Crystals that contain hydrogen compared by density, minimum direct gap and effective hole mass

Here we collect 9 crystals that contain hydrogen and list their density, minimum direct gap and effective hole mass. All values were calculated with PBE, using GPAW.

\begin{tabular}{lrrrr}
\hline
crystal & structure & density (g/cm³) & minimum direct gap (eV) & hole mass (mₑ) \\
\hline
KBH4 & F-43m & 1.213 & 6.4 & 2.9 \\
NaAlH4 & I-4m2 & 1.226 & 2.2 & 1.0 \\
Li2HCl & P4/mbm & 1.490 & 3.1 & 0.7 \\
K2HCl & R-3m & 1.719 & 4.2 & 5.0 \\
ScHF2 & P4/mmm & 2.188 & 3.0 & 0.7 \\
KLiTe2H2 & Pm & 2.911 & 2.3 & 0.8 \\
KNaTe2H2 & Pm & 3.058 & 2.2 & 0.6 \\
BaTiH2S2 & Pmm2 & 4.506 & 0.7 & 0.3 \\
BaCaRe2H18 & P-3m1 & 4.613 & 3.5 & 0.7 \\
\hline
\end{tabular}

The highest density in the table belongs to BaCaRe2H18, at 4.613 g/cm³, and the lowest to KBH4, at 1.213 g/cm³. In most cases, going to a crystal with a higher density brings a smaller effective hole mass. The tendency does not hold everywhere. Take K2HCl and NaAlH4: K2HCl has the higher density, 1.719 g/cm³ against 1.226 g/cm³, but its effective hole mass of 5.0 mₑ is larger than the 1.0 mₑ of NaAlH4. KBH4 and NaAlH4 have nearly the same density, 1.213 g/cm³ and 1.226 g/cm³, but clearly different effective hole masses: 2.9 mₑ and 1.0 mₑ.